Phonon-limited resistivity at 300 K and lattice parameter c in a set of crystals of space group P6_322

This table covers phonon-limited resistivity at 300 K and lattice parameter c for 7 crystals of space group P6_322. The numbers come from calculations. They were run in the unnamed code with PBEsol. The mean atomic mass comes straight from the chemical formula. It is not part of the calculations.

| crystal | resistivity from phonons at 300 K (μΩ cm) | mean atomic mass (u) | c (Å) |
|---|---|---|---|
| W3N | 48 | 141.4 | 4.7170 |
| Mo3N | 48 | 75.5 | 4.7187 |
| Zr3N | 52 | 71.9 | 5.2197 |
| ReO3 | 15 | 58.6 | 4.4453 |
| Ni3N | 26 | 47.5 | 4.2382 |
| Ni3C | 15 | 47.0 | 4.2733 |
| Mg3N | 62 | 21.7 | 5.1129 |

The lattice parameter c tends to follow the phonon-limited resistivity at 300 K. Crystals whose phonon-limited resistivity at 300 K is higher mostly have a lattice parameter c that is larger. Ni3N and ReO3 break this trend. Ni3N has the higher phonon-limited resistivity at 300 K of the two, 26 μΩ cm against 15 μΩ cm. Yet its lattice parameter c is smaller: 4.2382 Å against 4.4453 Å.